For this numerical experiment the volume per atom and formation energy of 13 crystals of space group I4/mmm were calculated with MACE-MPA-0, using MACE, and the results are collected in the following table. Unlike the other columns, the mean atomic mass was not calculated but derived from the formula of each crystal.

| crystal | mean atomic mass (u) | volume per atom (Å³) | formation energy (eV/atom) |
|---|---|---|---|
| Lu2ZnO4 | 68.47 | 12.015 | −2.76 |
| Mg3Zn2O5 | 28.37 | 9.892 | −2.27 |
| MgIn2O4 | 45.42 | 12.116 | −1.62 |
| Sc4Sb2O | 62.76 | 20.016 | −1.46 |
| Ti2Nb2CN3 | 41.95 | 10.278 | −1.22 |
| SrPd2Ge2 | 89.14 | 20.370 | −0.72 |
| ZrFe2Si2 | 51.82 | 13.954 | −0.65 |
| BaMnSb2 | 108.95 | 30.773 | −0.48 |
| Zr2Cu | 82.00 | 19.564 | −0.14 |
| Sn5Te4 | 122.66 | 33.938 | −0.09 |
| Fe4Pt | 83.69 | 12.806 | −0.06 |
| NiCu2 | 61.93 | 11.607 | 0.01 |
| Ta2Cu3 | 110.51 | 14.459 | 0.09 |

A general tendency emerges from the data, in that a higher mean atomic mass is usually found in crystals with a larger volume per atom. One pair that departs from this trend is Sc4Sb2O and Fe4Pt. Although the volume per atom of Sc4Sb2O is larger (20.016 Å³ compared with 12.806 Å³), its mean atomic mass of 62.76 u is lower than the 83.69 u found for Fe4Pt. In the results for ZrFe2Si2 and Lu2ZnO4, the expected ordering is broken once more, as the mean atomic mass of ZrFe2Si2, 51.82 u, is lower than the 68.47 u of Lu2ZnO4, even though ZrFe2Si2 has the larger volume per atom, with 13.954 Å³ compared with 12.015 Å³. The volume per atom spans a range from 9.892 Å³ for Mg3Zn2O5 up to 33.938 Å³ for Sn5Te4.